**Calculated Poisson's ratio, maximum zone-centre phonon frequency without LO shift, lattice parameter a and density of states near the Fermi level of crystals of space group Pmmm that contain tungsten**

The table lists the Poisson's ratio, maximum zone-centre phonon frequency without LO shift, lattice parameter a and density of states near the Fermi level of 7 crystals of space group Pmmm that contain tungsten, calculated with PBEsol in the unnamed code.

```
crystal    Poisson's ratio  max. phonon at Γ, no LO shift (cm⁻¹)  a (Å)  DOS within 0.2 eV of the Fermi level (states/eV per atom)
AlIrWMo               0.32                                 347.0   3.11                                                        0.5
RhIrWMo               0.26                                 213.0   3.86                                                        0.5
PtIrWMo               0.26                                 189.7   3.84                                                        0.6
AgPtW3Mo3             0.31                                 233.8   3.95                                                        0.7
CoNiW2                0.30                                 253.2   2.64                                                        0.7
IrRuWMo               0.29                                 208.2   3.85                                                        0.8
Nb3AgPtW3             0.38                                 237.4   3.42                                                        1.0
```

Where the Poisson's ratio is higher, the maximum zone-centre phonon frequency without LO shift is mostly higher too. The tendency does not hold between AgPtW3Mo3 and CoNiW2: the Poisson's ratio is 0.31 for AgPtW3Mo3 and 0.30 for CoNiW2, but the maximum zone-centre phonon frequency without LO shift is 233.8 cm⁻¹ for AgPtW3Mo3 and 253.2 cm⁻¹ for CoNiW2, so AgPtW3Mo3 has the lower maximum zone-centre phonon frequency without LO shift. AlIrWMo has the highest maximum zone-centre phonon frequency without LO shift in the table, at 347.0 cm⁻¹, and PtIrWMo the lowest, at 189.7 cm⁻¹.